## Band gap, volume per atom, lattice parameter b and maximum zone-centre phonon frequency without LO shift of crystals of space group P2/m that contain sulfur, calculated values

We report the band gap, volume per atom, lattice parameter b and maximum zone-centre phonon frequency without LO shift of 6 crystals of space group P2/m that contain sulfur. Each value was calculated with r2SCAN+rVV10, as implemented in the unnamed plane-wave code.

\begin{tabular}{lrrrr}
\hline
crystal & band gap (eV) & volume per atom (Å³) & b (Å) & max. phonon at Γ, no LO shift (cm⁻¹) \\
\hline
ZrSnS4 & 0.3 & 23.145 & 3.6575 & 336.5 \\
HfSnS4 & 0.3 & 22.918 & 3.6360 & 333.6 \\
ZrPdS4 & 0.3 & 20.569 & 3.6162 & 338.0 \\
ZrHf2TiS8 & 0.8 & 21.755 & 3.5936 & 344.4 \\
TiSnS4 & 0.0 & 21.409 & 3.5358 & 360.4 \\
MoSnS4 & 0.0 & 20.905 & 3.4578 & 346.9 \\
\hline
\end{tabular}

ZrSnS4 has the largest volume per atom in the table, and ZrPdS4 has the smallest volume per atom. The volume per atom mostly increases together with the lattice parameter b. The trend does not hold for ZrPdS4 and TiSnS4. Although the lattice parameter b of ZrPdS4 is larger (3.6162 Å compared with 3.5358 Å), its volume per atom is smaller, at 20.569 Å³ against 21.409 Å³. In the series TiSnS4 21.409 Å³, ZrSnS4 23.145 Å³, HfSnS4 22.918 Å³, the volume per atom does not change in one direction down the group.